The table below lists the ionisation energy, surface energy and band gap of 10 films that contain indium, all calculated with r2SCAN in VASP.

| crystal | crystal structure | film | ionisation energy (eV) | surface energy (J/m²) | band gap (eV) |
|---|---|---|---|---|---|
| AlIn2SbAs2(010) | Imm2 | 6.4 Å | 4.9 | 0.6 | 0.230 |
| In3SbP2(010) | Imm2 | 19.3 Å | 4.8 | 0.7 | 0.636 |
| InAlN2(010) | Cm | 5.0 Å | 5.3 | 1.9 | 1.085 |
| ZnInAgTe3(010) | Cm | 8.9 Å | 5.3 | 0.3 | 1.570 |
| GaInAs2(11-20) | P3m1 | 10.4 Å | 5.3 | 0.5 | 1.272 |
| Al2In3As3P2(010) | Cm | 8.3 Å | 5.5 | 0.7 | 1.642 |
| InAgSe2(110) | I-42d | 6.6 Å | 5.9 | 0.4 | 1.743 |
| AlGa2In2P5(11-20) | R3m | 6.0 Å | 5.6 | 0.8 | 0.856 |
| InTlS2(100) | I4/mcm | 7.7 Å | 6.3 | 0.2 | 1.698 |
| In2SbAs(11-20) | R3m | 6.7 Å | 5.0 | 0.5 | 0.553 |

The data suggest that the ionisation energy tends to increase with the band gap, even if not every crystal follows this. ZnInAgTe3(010) and AlGa2In2P5(11-20) are a case where the tendency fails, since ZnInAgTe3(010) has the larger band gap (1.570 eV compared with 0.856 eV) but an ionisation energy that is lower (5.3 eV compared with 5.6 eV).